VASP 6.6.1 was used with r2SCAN for all entries. The table holds band gap, ionisation energy and electron affinity. It covers 6 films with (100) faces. These calculations used fixed structures. They had been relaxed earlier with PBEsol.

| crystal | crystal structure | film | band gap (eV) | ionisation energy (eV) | electron affinity (eV) |
|---|---|---|---|---|---|
| Li2CdSiO4(100) | C2/m | 14.4 Å | 2.30 | 2.837 | 0.5 |
| ZrO2(100) | P4_2/nmc | 14.3 Å | 3.97 | 5.996 | 2.0 |
| AlH3(100) | Pnnm | 8.1 Å | 3.12 | 5.782 | 2.7 |
| Sc3Al2N5(100) | C2/m | 13.2 Å | 1.23 | 4.104 | 2.9 |
| Si3C(100) | Pmn2_1 | 6.7 Å | 0.21 | 4.843 | 4.6 |
| TiO2(100) | P4_2/mnm | 4.6 Å | 3.66 | 8.387 | 4.7 |

Among these crystals, ZrO2(100) has the largest band gap. Si3C(100) has the smallest one. The ionisation energy tends to follow the band gap. Crystals whose band gap is larger mostly have an ionisation energy that is higher. Not every pair fits. Li2CdSiO4(100) has the larger band gap, 2.30 eV compared with 0.21 eV for Si3C(100). Its ionisation energy, 2.837 eV, is lower than the 4.843 eV of Si3C(100).